Calculations with PBEsol in the unnamed plane-wave code supply the degree of spin polarisation near the Fermi level, formation energy and maximum atomic spin moment of 6 crystals of space group P3m1, and the table collects the results.

| crystal | degree of spin polarisation (%) | formation energy (eV/atom) | max. spin moment of an atom (μB) |
|---|---|---|---|
| CoRu | 1 | 0.1292 | 1.43 |
| ZrCr3CN3 | 8 | -0.5074 | 0.14 |
| MgVN2 | 99 | -0.8544 | 0.78 |
| MgCd2NiO4 | 82 | -1.2383 | 1.44 |
| LiMnSO | 39 | -1.2431 | 1.88 |
| LaFe3O6 | 6 | -1.3936 | 3.76 |

The two ends of the table in formation energy are CoRu, with 0.1292 eV/atom, and LaFe3O6, with -1.3936 eV/atom, the former having the highest formation energy and the latter the lowest formation energy. A general trend links the two properties, in that a larger maximum atomic spin moment usually comes with a lower formation energy. CoRu and ZrCr3CN3 run against this tendency. CoRu has the larger maximum atomic spin moment (1.43 μB against 0.14 μB), while its formation energy of 0.1292 eV/atom is higher than the -0.5074 eV/atom of ZrCr3CN3. The 3 crystals that contain oxygen have a mean formation energy of -1.2917 eV/atom, compared with -0.4109 eV/atom for the remaining ones.